# Computed values for crystals that contain indium: minimum direct gaps

This entry gives the calculated minimum direct gaps for 8 crystals that contain indium, obtained with HSE06 in VASP 6.6.1. Keep in mind where the structures come from. They were relaxed earlier with r2SCAN. The mean atomic mass is not a calculated result. It follows directly from the formula.

```
crystal,structure,mean atomic mass (u),minimum direct gap (eV)
GaIn3Te2Se2,F222,103,0.45
AlIn2Sb3,P3m1,104,0.78
YIn3N4,Pm-3m,61,0.90
AlGaIn2As4,P-4m2,78,1.12
YSc2InN4,Cmmm,44,1.84
ScIn2N3,Immm,53,2.38
InAlN2,Pmc2_1,42,2.52
InGaZnO4,R3m,45,3.00
```

In this set, InGaZnO4 has the largest minimum direct gap: 3.00 eV. GaIn3Te2Se2 lies at the other end, with 0.45 eV. The minimum direct gap and the mean atomic mass tend to move in opposite directions in this table. A crystal with a larger minimum direct gap will most often have a lower mean atomic mass. A few may break the pattern. Here is a case that breaks the rule. AlIn2Sb3 has a minimum direct gap of 0.78 eV, GaIn3Te2Se2 one of 0.45 eV. So the minimum direct gap is larger for AlIn2Sb3. Its mean atomic mass is 104 u, though, and that is higher than 103 u for GaIn3Te2Se2.